## Crystals that contain tellurium, with computed volume per atom and net spin moment per atom

For 8 crystals that contain tellurium, the volume per atom and net spin moment per atom were calculated with PBE+D3(BJ), using GPAW, and the results are collected in the following table.

| crystal | volume per atom (Å³) | net moment per atom (μB) |
|---|---|---|
| VSbTe4 (P6_3/mmc) | 26.842 | 0.2 |
| Mn2Sb2Te5 (P-3m1) | 27.285 | 1.1 |
| Re2TeSe2S (P3m1) | 19.700 | 0.0 |
| Cr2SiGeTe6 (R3) | 26.275 | 0.6 |
| Hf2VTe3Se3 (P3m1) | 24.790 | 0.1 |
| ReTeS (P-6m2) | 19.941 | 0.1 |
| V2Re2TeS7 (P3m1) | 17.176 | 0.1 |
| VTeSe (P-3m1) | 21.694 | 0.3 |

The net spin moment per atom ranges from 0.0 μB for Re2TeSe2S to 1.1 μB for Mn2Sb2Te5. A tendency can be seen in the table: where the volume per atom is larger, the net spin moment per atom is usually larger too. An exception to this is found in VSbTe4 and Cr2SiGeTe6. The volume per atom of VSbTe4 is larger (26.842 Å³ against 26.275 Å³), yet its net spin moment per atom is smaller, at 0.2 μB compared with 0.6 μB. The 3 crystals that contain rhenium have a mean net spin moment per atom of 0.1 μB, whereas the mean for the others is 0.5 μB.